### Calculated formation energy, band gap and volume per atom for crystals that contain oxygen

Entries: 20 crystals that contain oxygen. Columns: formation energy, band gap and volume per atom, as calculated with RPBE in SIESTA.

| crystal | structure | formation energy (eV/atom) | band gap (eV) | volume per atom (Å³) |
|---|---|---|---|---|
| Hf3WO8 | Cmmm | -2.8326 | 0.00 | 12.71 |
| PtOsO4 | Cmmm | -0.6188 | 0.00 | 11.37 |
| MoSnO4F2 | Pmmm | -1.6980 | 0.00 | 16.13 |
| BaIrO3 | cubic perovskite | -1.5001 | 0.00 | 13.83 |
| Au2O3 | Fdd2 | 0.1268 | 0.67 | 14.51 |
| KBiO2 | R-3m | -1.2421 | 0.98 | 18.89 |
| NiAs2O6 | P-31m | -0.8456 | 1.03 | 10.62 |
| Ta2NbVO10 | Pm | -2.6334 | 1.54 | 14.05 |
| Hf3TiO8 | Cmmm | -3.1159 | 1.64 | 10.85 |
| AlInO3 | R32 | -2.0987 | 2.06 | 11.26 |
| CaCrO4 | I4_1/amd | -2.4777 | 2.35 | 14.70 |
| Sr2ZrTiO6 | Pmm2 | -3.1235 | 2.46 | 14.04 |
| ZrTiO4 | Pmc2_1 | -3.0967 | 2.64 | 19.25 |
| MgO | wurtzite | -2.5915 | 3.19 | 12.81 |
| ScNbO4 | P2/c | -2.9923 | 3.35 | 12.16 |
| Li2TaNbO6 | R3 | -2.5679 | 3.44 | 11.24 |
| ZrHfO4 | P4/nbm | -3.2745 | 3.80 | 11.54 |
| KYHf2O6 | Amm2 | -3.1219 | 3.98 | 14.43 |
| Sc3AlO6 | R3 | -3.2271 | 4.30 | 11.27 |
| ZrSi2O6 | C222 | -2.7123 | 5.25 | 17.67 |

As a rule, though not without exceptions, a crystal with a higher formation energy has a smaller band gap. Li2TaNbO6 and Hf3TiO8 run against this: Li2TaNbO6 has the higher formation energy (-2.5679 eV/atom against -3.1159 eV/atom), yet its band gap is larger, 3.44 eV against 1.64 eV. The formation energy of Hf3TiO8 is -3.1159 eV/atom, that of KYHf2O6 is -3.1219 eV/atom, nearly the same. The band gap is 1.64 eV for Hf3TiO8 but 3.98 eV for KYHf2O6. The 4 crystals that contain zirconium have a mean band gap of 3.54 eV. The others average 1.78 eV.